Here are 10 crystals of space group I4/mmm. For each one we give the minimum direct gap, volume per atom and density, calculated with PBE+D3(BJ) in SIESTA 5.4.2.

| crystal | minimum direct gap (eV) | volume per atom (Å³) | density (g/cm³) |
|---|---|---|---|
| PbF4 | 1.446 | 14.78 | 6.36 |
| Ba4Sb2O | 0.889 | 35.43 | 5.42 |
| CsAgO | 1.477 | 27.06 | 5.25 |
| SnF4 | 2.776 | 13.51 | 4.79 |
| RbAgO | 1.442 | 24.33 | 4.76 |
| NaAgO | 1.400 | 17.17 | 4.73 |
| KAgO | 1.608 | 21.96 | 4.11 |
| K5Sr2As3 | 0.364 | 34.88 | 2.83 |
| Li5BrCl4 | 6.261 | 16.79 | 2.54 |
| K2MgH2F2 | 4.883 | 15.74 | 2.15 |

The volume per atom and the minimum direct gap mostly move in opposite directions here. Where the volume per atom is larger, the minimum direct gap is usually smaller. CsAgO and NaAgO break the pattern. CsAgO has the larger volume per atom, at 27.06 Å³ against 17.17 Å³. Its minimum direct gap, 1.477 eV, is larger than the 1.400 eV of NaAgO. Of all crystals here, Li5BrCl4 has the largest minimum direct gap: 6.261 eV. K5Sr2As3 has the smallest minimum direct gap: 0.364 eV.